The table lists the volume per atom and effective electron mass of 15 crystals that contain sulfur, as calculated with PBEsol in VASP 6.6.1. It should be kept in mind that the possibility of making all of these crystals is not shown by such calculations. Some of them exist only on paper.

| crystal | volume per atom (Å³) | electron mass (mₑ) |
|---|---|---|
| BeHgS2 (P3m1) | 19.20 | 0.1 |
| Ag5AsS4 (Cmc2_1) | 19.62 | 0.2 |
| AuCSN (P6_3mc) | 20.59 | 0.5 |
| MgBeCd2S4 (P3m1) | 21.55 | 0.2 |
| Zn4HgSe2S3 (R3m) | 21.68 | 0.1 |
| Ga2HgS4 (P1) | 21.91 | 0.2 |
| Zn3CdSe2S2 (Cmm2) | 22.10 | 0.1 |
| Sr2ZrSnS6 (P-3m1) | 23.84 | 0.4 |
| ZnCd2SeS2 (Imm2) | 23.89 | 0.1 |
| MnCdSeS (Cm) | 24.14 | 0.2 |
| Ba3Zr2S7 (I4/mmm) | 26.14 | 0.2 |
| Si2SnPbS6 (R3) | 26.39 | 0.7 |
| Sn3TeSe4S (Cm) | 26.40 | 0.3 |
| Cd5Se4S (R3m) | 27.52 | 0.1 |
| ZnCd3Te2SeS (Pm) | 28.61 | 0.1 |

No consistent trend of the effective electron mass with the volume per atom could be identified in the table. The volume per atom of Si2SnPbS6, 26.39 Å³, is close to that of Sn3TeSe4S, 26.40 Å³. The effective electron mass, however, is 0.7 mₑ for Si2SnPbS6 and 0.3 mₑ for Sn3TeSe4S. The volume per atom ranges from 19.20 Å³ for BeHgS2 to 28.61 Å³ for ZnCd3Te2SeS.